### Point defects in crystals that contain oxygen: defect formation energy and maximum gap near the Fermi level

The table lists defect formation energy and maximum gap near the Fermi level for 10 point defects in crystals that contain oxygen, calculated with PBEsol in Quantum ESPRESSO.

```
crystal    crystal structure                                               defect  defect formation energy (eV)  max. gap near the Fermi level (eV)
Cu2O                   Pn-3m                          O vacancy, cell of 23 atoms                          2.08                                 0.9
AlInCu2O4              P-3m1           O vacancy (next to 1 Cu), cell of 31 atoms                          3.76                                 1.4
YScSi2O7                  C2            O vacancy (site 3 of 4), cell of 32 atoms                          5.64                                 3.8
Mg2SiSnO6                 R3    Si-on-Mg antisite (site 2 of 2), cell of 40 atoms                          4.61                                 2.1
SiO2                    Ima2            O vacancy (site 2 of 3), cell of 35 atoms                          5.54                                 5.7
Bi2SO2                I4/mmm                   S-on-Bi antisite, cell of 25 atoms                          2.80                                 0.9
MgZn3O4                 Amm2  O vacancy (next to 1 Mg and 3 Zn), cell of 31 atoms                          4.25                                 1.5
FeSbO3                   R3c                         Sb vacancy, cell of 29 atoms                          2.81                                 0.3
Li3CrO4               Pmn2_1           Li vacancy (site 2 of 2), cell of 31 atoms                          2.53                                 2.7
ScInO3                   R32                  In-on-Sc antisite, cell of 40 atoms                          4.84                                 2.7
```

Crystals with a larger maximum gap near the Fermi level mostly have a higher defect formation energy. The Li vacancy in Li3CrO4 is an exception: its maximum gap near the Fermi level is larger than that of the O vacancy in AlInCu2O4 (2.7 eV against 1.4 eV), yet its defect formation energy is lower (2.53 eV against 3.76 eV). The O vacancy in SiO2 has the largest maximum gap near the Fermi level (5.7 eV), the Sb vacancy in FeSbO3 the smallest maximum gap near the Fermi level (0.3 eV). The energies given are for neutral defects, taking the pure elements as the source and sink of atoms.